# Crystals that contain gadolinium: volume per atom, formation energy and maximum atomic spin moment

Calculated values of volume per atom, formation energy and maximum atomic spin moment follow for 14 crystals that contain gadolinium. Method: PBE+U. Program: VASP. The calculations do not give the mean atomic mass. The formula fixes it.

```
crystal      structure  volume per atom (Å³)  formation energy (eV/atom)  mean atomic mass (u)  max. spin moment of an atom (μB)
Gd5Si3C       P6_3/mcm                 23.10                      -0.528                  98.1                              6.98
Sr2GdSb2As2       Fdd2                 30.24                      -0.859                 103.7                              6.92
Gd2Cu3P4          Ibam                 16.77                      -0.687                  69.9                              6.91
BaSrGd4O8       Pmc2_1                 16.07                      -3.617                  70.1                              6.84
GdNb3O9           C2/m                 12.19                      -3.221                  44.6                              6.84
GdIn8TlSe6        I4/m                 29.62                      -0.705                 109.6                              6.87
K3Gd3AlAs4      P6_3mc                 28.78                      -0.674                  83.2                              7.15
Gd2In8Co        P4/mmm                 23.86                      -0.309                 117.5                              6.94
GdAlFe4         P6/mmm                 15.06                      -0.196                  67.9                              7.07
Gd2CuO4         P2_1/c                 13.33                      -3.014                  63.1                              6.84
GdGa3Ir2          Cmcm                 17.92                      -0.620                 125.1                              6.92
Gd2Fe17C3         R-3m                 12.27                      -0.067                  59.1                              7.01
Gd12Co6Pb         Im-3                 25.05                      -0.198                 128.8                              7.00
GdPtSn3          Pm-3m                 23.94                      -0.382                 141.7                              6.96
```

Crystals with a larger maximum atomic spin moment mostly have a higher formation energy as well. An exception: K3Gd3AlAs4 has a larger maximum atomic spin moment than Gd2In8Co (7.15 μB, 6.94 μB), but a lower formation energy (-0.674 eV/atom, -0.309 eV/atom). For crystals that contain oxygen (3 of them), the average maximum atomic spin moment is 6.84 μB. For the others it is 6.98 μB. These calculations do not show whether all of these crystals can be made. Some exist only on paper.